## Minimum direct gaps computed for crystals with the cubic perovskite structure that contain fluorine

Calculated minimum direct gaps of 9 crystals with the cubic perovskite structure that contain fluorine (G0W0@PBE, VASP 6.6.1). Before these calculations, each structure was relaxed with r2SCAN. The formula alone gives the mean atomic mass. It is not a calculated result.

```
crystal  mean atomic mass (u)  minimum direct gap (eV)
RbMgF3                   33.4                    11.47
CsMgF3                   42.8                    10.54
CsCaF3                   46.0                    10.42
RbCaF3                   36.5                    10.18
CsZnF3                   51.1                     7.46
CsCdF3                   60.5                     7.39
CaTlF3                   60.3                     6.97
MgAgF3                   37.8                     5.79
CsHgF3                   78.1                     4.77
```

On the whole, the mean atomic mass is lower where the minimum direct gap is larger. CsZnF3 is an exception: its minimum direct gap is larger than that of MgAgF3 (7.46 eV against 5.79 eV), yet its mean atomic mass is higher (51.1 u against 37.8 u).